The values of formation energy, shear modulus and maximum zone-centre phonon frequency without LO shift in the table come from MACE-MPA-0 calculations in MACE on 12 crystals that contain tellurium. We derive the mean atomic mass from the formula, not from the calculations.

| crystal | structure | formation energy (eV/atom) | shear modulus (GPa) | mean atomic mass (u) | max. phonon at Γ, no LO shift (cm⁻¹) |
|---|---|---|---|---|---|
| TlAgTe | P4/nmm | -0.2430 | 4 | 146.6 | 97.5 |
| Hg2Sn2Te3Se | P4/mmm | -0.2019 | 15 | 137.5 | 99.2 |
| SnPb2TeSe2 | Immm | -0.4728 | 19 | 136.4 | 120.9 |
| Cu4Hg2GeSnTe8 | Amm2 | -0.1632 | 16 | 116.7 | 185.5 |
| RbKTe3 | Cmc2_1 | -0.7442 | 6 | 101.5 | 147.2 |
| LaInTeO | R3m | -1.8211 | 19 | 99.3 | 214.5 |
| GaInTeSe | C2 | -0.3714 | 10 | 97.8 | 221.1 |
| Mg3CdTe3Se | Pmm2 | -0.8559 | 13 | 80.9 | 253.2 |
| Zn4TeSe2S | P3m1 | -0.6515 | 23 | 72.4 | 286.4 |
| BeSnTeC | I2_12_12_1 | 0.3603 | 20 | 66.8 | 692.7 |
| Sc2TeO2 | I4/mmm | -2.8585 | 38 | 49.9 | 529.2 |
| TiTeO4 | Cmmm | -2.0637 | 60 | 39.9 | 574.4 |

The shear modulus ranges from 4 GPa for TlAgTe to 60 GPa for TiTeO4. Crystals with a higher shear modulus mostly have a lower mean atomic mass.

One exception involves SnPb2TeSe2 and GaInTeSe. The shear modulus of SnPb2TeSe2 is higher (19 GPa against 10 GPa), but its mean atomic mass is higher (136.4 u against 97.8 u). The tendency also fails for Hg2Sn2Te3Se and RbKTe3. Here Hg2Sn2Te3Se reaches 15 GPa in shear modulus against 6 GPa for RbKTe3, so its shear modulus is higher, yet its mean atomic mass is higher, with 137.5 u against 101.5 u.

Such calculations cannot settle whether each crystal here can be made, and a few of them exist only on paper.